The table lists the calculated maximum atomic spin moment and substitution energy of 6 point defects in crystals that contain sulfur, obtained with r2SCAN+D4 in the unnamed plane-wave code.

| crystal | crystal structure | defect | max. spin moment of an atom (μB) | substitution energy (eV) |
|---|---|---|---|---|
| Ag3AsS4 | Pmn2_1 | Br-doped, cell of 32 atoms | 0.1 | −0.1 |
| Ga3InSeS3 | P3m1 | P-doped, cell of 32 atoms | 0.2 | 1.7 |
| SbS2 | – | Bi-doped, sheet, cell of 30 atoms | 0.2 | 1.8 |
| Ga2S3 | Cc | As-doped, cell of 40 atoms | 0.4 | 2.1 |
| In2SeS2 | I4_1md | P-doped, cell of 40 atoms | 0.5 | 2.4 |
| In2S3 | R-3c | Sb-doped, cell of 40 atoms | 0.3 | 2.9 |

A higher substitution energy tends to go with a larger maximum atomic spin moment. Although the substitution energy of Sb-doped In2S3 is higher than that of As-doped Ga2S3 (2.9 eV against 2.1 eV), its maximum atomic spin moment is smaller (0.3 μB against 0.4 μB). P-doped In2SeS2 has the largest maximum atomic spin moment in the table, at 0.5 μB, and Br-doped Ag3AsS4 the smallest, at 0.1 μB.